The table below lists the maximum gap near the Fermi level and maximum atomic spin moment of 10 point defects in crystals that contain oxygen, as calculated with r2SCAN in VASP.

| crystal | crystal structure | defect | max. gap near the Fermi level (eV) | max. spin moment of an atom (μB) |
|---|---|---|---|---|
| CaZnC2O6 | R-3 | B-doped, cell of 40 atoms | 4.530 | 0.2 |
| BaCaW2O8 | I-4 | Y-doped, cell of 48 atoms | 3.940 | 0.3 |
| LaAlO3 | R-3c | Hg-doped, cell of 70 atoms | 3.711 | 0.2 |
| Mg5ZnO6 | P31m | Mg vacancy (site 2 of 2), cell of 35 atoms | 3.222 | 0.3 |
| GeBi2O5 | Cmc2_1 | F interstitial, cell of 33 atoms | 2.658 | 0.3 |
| SiO2 | P4_12_12 | 12.5% Fe | 2.573 | 3.3 |
| La2TaNbO8 | P2 | Ta interstitial, cell of 25 atoms | 2.499 | 0.4 |
| MoPO5 | P4/n | O vacancy (1-fold site), cell of 27 atoms | 1.662 | 2.2 |
| MgZn2O3 | P6_3mc | Mg vacancy, cell of 47 atoms | 1.657 | 0.4 |
| KTaO3 | cubic perovskite | 8.33% N | 1.552 | 0.5 |

A larger maximum gap near the Fermi level is, for the most part, accompanied by a smaller maximum atomic spin moment. One departure concerns SiO2 with 12.5% Fe and the Mg vacancy in MgZn2O3. With a maximum gap near the Fermi level of 2.573 eV, SiO2 with 12.5% Fe exceeds the Mg vacancy in MgZn2O3 (1.657 eV), while its maximum atomic spin moment, at 3.3 μB, is larger than that of the Mg vacancy in MgZn2O3, at 0.4 μB.